## Results for fluorine interstitials in crystals that contain germanium: defect formation energy and maximum shift of a host atom

This memo covers 9 fluorine interstitials in crystals that contain germanium. For each, defect formation energy and maximum shift of a host atom were calculated with PBEsol, using the unnamed code.

| crystal | crystal structure | defect | defect formation energy (eV) | max. shift of a host atom (Å) |
|---|---|---|---|---|
| Ge | P6_3/mmc | F interstitial, cell of 49 atoms | -2.24 | 0.025 |
| ZnGeO3 | R-3 | F interstitial, cell of 41 atoms | 2.29 | 0.255 |
| Ge2Sn | P3m1 | F interstitial, cell of 25 atoms | -2.16 | 0.041 |
| Si4GeC3 | P-4m2 | F interstitial, cell of 33 atoms | -2.31 | 1.602 |
| SiGe2Sn | R3m | F interstitial, cell of 33 atoms | -2.10 | 0.040 |
| Ge2BiSbTe5 | Cm | F interstitial, cell of 37 atoms | -1.41 | 0.358 |
| SiGeO4 | C2 | F interstitial, cell of 37 atoms | 0.13 | 0.484 |
| GeBi2O5 | Cmc2_1 | F interstitial, cell of 33 atoms | -0.91 | 0.729 |
| Si4GeC | P3m1 | F interstitial, cell of 25 atoms | -2.56 | 1.014 |

No clear link between the defect formation energy and the maximum shift of a host atom appears in these results. The F interstitial in Si4GeC3 has the largest maximum shift of a host atom in the table, at 1.602 Å. The F interstitial in Ge has the smallest, at 0.025 Å. Each defect is neutral. Its energy counts atoms as exchanged with the pure elements.